## Worked example: longitudinal speed of sound and maximum zone-centre phonon frequency without LO shift for crystals that contain lead

Each row of the table is one of 7 crystals that contain lead. The columns give longitudinal speed of sound and maximum zone-centre phonon frequency without LO shift, calculated with PBEsol and the program CP2K 2026.2.

| crystal | longitudinal speed of sound (km/s) | max. phonon at Γ, no LO shift (cm⁻¹) |
|---|---|---|
| CsPbCl3 (cubic perovskite) | 3.04 | 144 |
| SnPb4Te5 (I4/mmm) | 3.20 | 109 |
| Zn2PbN2 (P-3m1) | 4.66 | 360 |
| KBaNbPbO6 (F-43m) | 6.11 | 771 |
| PbS (rock salt) | 3.66 | 88 |
| ZrPb2O6 (P-3m1) | 4.88 | 511 |
| SnPb4Se5 (I4/mmm) | 3.42 | 142 |

The maximum zone-centre phonon frequency without LO shift ranges from 88 cm⁻¹ for PbS to 771 cm⁻¹ for KBaNbPbO6. So KBaNbPbO6 has the highest value, and PbS has the lowest. Compare any two crystals in the table. In most cases, the one with the higher longitudinal speed of sound also has the higher maximum zone-centre phonon frequency without LO shift. PbS and CsPbCl3 run against this tendency. Although PbS has the higher longitudinal speed of sound (3.66 km/s, compared with 3.04 km/s for CsPbCl3), its maximum zone-centre phonon frequency without LO shift of 88 cm⁻¹ is lower than the 144 cm⁻¹ of CsPbCl3.